### Crystals of two elements: Debye temperature, mean nearest-neighbour distance and elastic constant C44

The following table gives the calculated Debye temperature, mean nearest-neighbour distance and elastic constant C44 for each of 14 crystals of two elements. All values were obtained with MACE-MPA-0 in MACE.

| crystal | structure | elastic Debye temperature (K) | mean nearest-neighbour distance (Å) | C44 (GPa) |
|---|---|---|---|---|
| ThC | rock salt | 307.06 | 2.671 | 64.40 |
| Mn2Fe5 | R-3m | 400.00 | 2.456 | 49.86 |
| LaSb | rock salt | 227.99 | 3.282 | 22.22 |
| NbTe4 | P4/mcc | 208.50 | 2.899 | 23.23 |
| Sc2O3 | R-3c | 676.42 | 2.077 | 84.85 |
| FeIr7 | Fm-3m | 441.94 | 2.721 | 247.80 |
| TlCd3 | R-3m | 69.41 | 3.163 | 5.36 |
| NiW3 | Cu3Au type | 285.00 | 2.744 | 101.05 |
| Ta2Ni3 | P4/nmm | 336.68 | 2.597 | 90.73 |
| ZnS | rock salt | 399.69 | 2.546 | 55.52 |
| Mg3Al | Cu3Au type | 400.92 | 3.096 | 27.39 |
| GdS | rock salt | 300.47 | 2.810 | 30.19 |
| AlNi3 | Cu3Au type | 470.37 | 2.518 | 123.70 |
| Ni3Sn | Cu3Au type | 414.61 | 2.632 | 102.63 |

- A general tendency may be observed here: the higher the elastic constant C44, the higher, as a rule, the Debye temperature.
- Consider, as a counterexample, NiW3 and Mg3Al. The elastic constant C44 is 101.05 GPa for NiW3 and 27.39 GPa for Mg3Al, whereas the Debye temperature is 285.00 K and 400.92 K, so the Debye temperature of NiW3 is lower despite its higher elastic constant C44.
- Among these crystals, FeIr7 has the highest elastic constant C44 and TlCd3 the lowest.